Crystals of four elements: volume per atom and density of states near the Fermi level

For this report, 12 crystals of four elements were studied. Their volume per atom and density of states near the Fermi level, as calculated with PBEsol in VASP, are shown in the table.

```
crystal      structure  volume per atom (Å³)  DOS within 0.2 eV of the Fermi level (states/eV per atom)
Zn2SnTeSe2        Imm2                22.258                                                      0.271
HfTiAsC         P4/mmm                15.021                                                      0.413
Co3RuSi2Ge2         Cm                12.781                                                      0.588
Li2AgSbO4        P-6m2                12.785                                                      0.236
V2CoRuSi2         R-3m                14.245                                                      0.971
Zn2Ni2AsP         P4mm                13.090                                                      0.427
Hf2TiN2O        I4/mmm                10.781                                                      0.461
Zr3Ru2MoSi3       Amm2                15.802                                                      0.352
BaCaRuO4          I4mm                13.637                                                      0.514
HfSi3CN3          P4mm                 9.370                                                      0.245
CdCu3Se2S2        P3m1                19.842                                                      0.679
Y2FeRuSi2        P-4m2                17.956                                                      0.833
```

Of the crystals in the table, V2CoRuSi2 has the highest density of states near the Fermi level, at 0.971 states/eV per atom, and Li2AgSbO4 has the lowest density of states near the Fermi level, at 0.236 states/eV per atom. For this set of crystals, the density of states near the Fermi level does not follow the volume per atom in any obvious way.

Whether all of these crystals can be made is not something these calculations can show. Some of them exist only on paper.